**Effective hole mass and minimum direct gap of crystals that contain aluminium**

The following table contains calculated effective hole mass and minimum direct gap for 12 crystals that contain aluminium. The calculations used LDA as implemented in VASP 6.6.1. Before these calculations, the structures had been relaxed with PBE. The column of mean atomic mass depends only on the formula of each crystal, not on the calculations.

| crystal | structure | hole mass (mₑ) | minimum direct gap (eV) | mean atomic mass (u) |
|---|---|---|---|---|
| Y6AlGaN8 | C2/m | 0.45 | 0.76 | 46.4 |
| BaHfAl2O6 | R32 | 1.08 | 3.02 | 46.6 |
| MgHfAl2O6 | R32 | 0.79 | 3.57 | 35.3 |
| CsAlH4 | Cmc2_1 | 0.68 | 2.48 | 27.3 |
| Sc2AlInN4 | I-4m2 | 0.68 | 1.46 | 36.0 |
| HfAl2PbO6 | R32 | 1.32 | 3.05 | 53.6 |
| AlGa4P5 | I-4m2 | 0.22 | 1.47 | 46.1 |
| Al3Ga2AsP4 | R3m | 0.23 | 1.23 | 41.9 |
| AlGaO3 | R-3 | 1.60 | 3.86 | 28.9 |
| Al3GaIn2P6 | P3m1 | 0.29 | 0.97 | 47.2 |
| Al3GaS6 | R3 | 0.66 | 1.94 | 34.3 |
| AlN | wurtzite | 0.66 | 4.05 | 20.5 |

The table shows a tendency for the effective hole mass to rise with the minimum direct gap. Contrary to this tendency, the effective hole mass of AlN (0.66 mₑ) is smaller than that of BaHfAl2O6 (1.08 mₑ), even though the minimum direct gap of AlN (4.05 eV) is larger than that of BaHfAl2O6 (3.02 eV).